This entry covers 8 films that contain selenium. Their electron affinity and surface energy come from PBE calculations run in VASP.

```
crystal	crystal structure	film	electron affinity (eV)	surface energy (J/m²)
Zn4BeSe5(100)	I-4m2	4.0 Å	3.3	0.245
MgZnSe2(11-20)	P3m1	8.3 Å	3.7	0.318
ZnCdTeSe(11-20)	R3m	8.8 Å	4.1	0.241
SnPbTeSe(11-20)	R3m	4.5 Å	3.5	0.153
TeSe(100)	C2	11.0 Å	4.7	0.355
Zn3TeSeS(11-20)	P3m1	4.1 Å	3.3	0.173
AlGaSe3(010)	Cc	13.7 Å	4.5	0.336
Mg3HgSeS3(11-20)	P3m1	4.1 Å	3.5	0.221
```

Of all the crystals listed, TeSe(100) comes out with the highest surface energy (0.355 J/m²), while SnPbTeSe(11-20) has the lowest (0.153 J/m²). A larger electron affinity tends to come with a higher surface energy in this table. SnPbTeSe(11-20) does not fit this tendency. Its electron affinity is larger than that of Zn4BeSe5(100) (3.5 eV against 3.3 eV), yet its surface energy is lower (0.153 J/m² against 0.245 J/m²).